**Crystals of space group Imm2: band gaps**

For 14 crystals of space group Imm2, the table gives the band gaps as calculated in VASP at the PBE0 level. Structure relaxation was done separately, with r2SCAN, before these runs. The mean atomic mass was obtained from the formula and is not an output of the runs.

```
crystal	band gap (eV)	mean atomic mass (u)
Ga2S3	3.32	47
MgZn2Se2S	3.55	58
GaInTeS2	3.44	75
Ga2Se3	2.24	75
GaSbTeS2	1.00	77
Zn5Te2Se2S	2.64	77
In3As2P	1.32	88
Ga3Sb2As	1.34	88
AlIn4Sb3P2	1.19	91
CdHg4S5	1.24	108
CdHg2Se2S	1.01	117
CdHg2TeSeS	0.38	125
Cd2HgTe2Se	1.46	127
CdHg4Se5	0.58	131
```

Compared pair by pair, the crystal whose band gap is larger usually has the lower mean atomic mass. The tendency does not hold for Cd2HgTe2Se and GaSbTeS2. Although Cd2HgTe2Se has a larger band gap (1.46 eV against 1.00 eV), its mean atomic mass of 127 u is higher than the 77 u of GaSbTeS2.